Calculated mean nearest-neighbour distance and minimum direct gap of crystals that contain lithium

Listed below are 10 crystals that contain lithium with their mean nearest-neighbour distance and minimum direct gap, as obtained from WC calculations in GPAW 26.7.0.

```
crystal,structure,mean nearest-neighbour distance (Å),minimum direct gap (eV)
LiCdCl3,cubic perovskite,2.765,2.7
Li2HfPbSe4,Pmm2,2.703,0.6
SrLi4Se2I2,P4/mmm,2.688,2.1
LiInSe2,P-4m2,2.539,1.2
LiSbS2,P3m1,2.512,0.7
Li3ICl2,I4/mmm,2.512,4.8
LiZnN,half-Heusler,2.111,0.6
Li4NCl,R-3m,2.088,1.7
Li2HfF6,P-31m,2.019,7.6
LiCoO2,R-3m,1.963,1.1
```

The minimum direct gap and the mean nearest-neighbour distance appear to be unrelated for the crystals listed here.